### Point defects in crystals that contain oxygen: substitution energy and gap between filled and empty levels

Each of the 7 point defects in crystals that contain oxygen in the table was calculated with r2SCAN+rVV10 in VASP 6.6.1, and the columns give the substitution energy and gap between filled and empty levels that came out.

```
crystal	crystal structure	defect	substitution energy (eV)	gap between filled and empty levels (eV)
CuSiO3	Pmma	Ag-doped, cell of 40 atoms	1.92	1.117
CdH2O2	P-3m1	Ca-doped, cell of 45 atoms	-4.36	2.378
Mg2ZnSn5O8	Pmm2	Sb-doped, cell of 32 atoms	3.75	0.000
HgO	P3_221	Se-doped, cell of 24 atoms	1.03	0.474
MgGeSn4O6	Pmm2	N-doped, cell of 24 atoms	4.05	0.000
MoO3	P2_1/m	Cd-doped, cell of 32 atoms	10.27	0.780
PbO	Pbcm	Ga-doped, cell of 32 atoms	0.36	1.131
```

The highest substitution energy belongs to Cd-doped MoO3 (10.27 eV), the lowest substitution energy to Ca-doped CdH2O2 (-4.36 eV). A smaller gap between filled and empty levels is usually found in the crystals with a higher substitution energy, although not in every case. An example that breaks the trend is Cd-doped MoO3, which has a higher substitution energy than Sb-doped Mg2ZnSn5O8 (10.27 eV and 3.75 eV) but a gap between filled and empty levels that is larger (0.780 eV and 0.000 eV). The defect energies are for neutral defects, with atoms exchanged with the pure elements.